## Band gap and formation energy computed for crystals of three elements

For 9 crystals of three elements, the table reports the band gap and formation energy, computed at the PBE+D3 level in VASP 6.6.1. Unlike the other columns, the mean atomic mass is obtained from the formula alone.

```
crystal      structure  band gap (eV)  formation energy (eV/atom)  mean atomic mass (u)
In6PN5            P3m1            0.0                      0.0595                    66
Al4As2S3         P-6m2            0.0                     -0.5040                    39
CaAuBi    half-Heusler            0.0                     -0.7140                   149
Ga3SbAs2         I-4m2            0.0                     -0.2648                    80
LiAsSe2             Cc            0.6                     -0.5994                    60
Sr2ZnP2           Ibam            0.8                     -0.9670                    61
AlInP2           P-4m2            1.6                     -0.4293                    51
Cd3Br4F2        I4/mmm            1.8                     -1.2577                    77
K3SbS4          Cmc2_1            2.2                     -1.0021                    46
```

The band gap and the formation energy broadly move in opposite directions: where the band gap is larger, the formation energy is usually lower. AlInP2 and CaAuBi run against the tendency: with a band gap of 1.6 eV against 0.0 eV, AlInP2 has the larger band gap, whereas its formation energy, -0.4293 eV/atom against -0.7140 eV/atom, is higher.